For this exercise, 13 crystals that contain potassium were calculated with PBEsol+D3 in PySCF, and the table gives their band gaps. The atomic positions and cell shapes come from an earlier relaxation with PBEsol. Keep in mind that the mean atomic mass needs no calculation of this kind, since the formula alone fixes it.

```
crystal     structure  mean atomic mass (u)  band gap (eV)
Cs3KI4          Pm-3m                   118          3.676
CsKI2          P4/mmm                   106          3.599
CsK3I4          Pm-3m                    95          3.581
KI          rock salt                    83          3.782
K4AgAuSbAs         Cm                    82          1.012
KZnSb           P-6m2                    75          0.496
KAgSb2S4           C2                    65          0.560
K3Sb            Fm-3m                    60          0.895
KSbS2            C2/c                    56          1.288
K3Br2Cl         P-6m2                    52          4.376
K3Br2Cl          P3m1                    52          4.318
K4ZnAsP           R3m                    47          0.876
K4ZnP2           R-3m                    41          1.006
```

In this set, no crystal has a band gap above that of K3Br2Cl (P-6m2) (4.376 eV), and none has one below that of KZnSb (0.496 eV). For this set, the band gap and the mean atomic mass appear to be unrelated. The 5 crystals that contain antimony have a mean band gap of 0.850 eV. The others have a mean of 3.152 eV.